Table of mean nearest-neighbour distance and work function for sheets that contain niobium

Below are the calculated mean nearest-neighbour distance and work function of 8 sheets that contain niobium. All values come from PBE+D3(BJ) calculations in VASP.

```
crystal                     form  mean nearest-neighbour distance (Å)  work function (eV)
ScNbTe2Se2          single layer                               2.6840                5.03
NbSbC2      parallel, Sb over Nb                               2.0992                4.75
NbW3S8                  2 layers                               2.4100                5.75
NbWMoS6                 2 layers                               2.4111                5.85
NbMoSe4             single layer                               2.5546                5.45
NbW2S6                  2 layers                               2.4123                5.78
Nb2CS2              single layer                               2.3290                5.59
ScNbS4                  3 layers                               2.4591                6.10
```

The mean nearest-neighbour distance does not follow the work function in any clear way here. Among these crystals, the mean nearest-neighbour distance is largest for ScNbTe2Se2, at 2.6840 Å, and smallest for NbSbC2, at 2.0992 Å.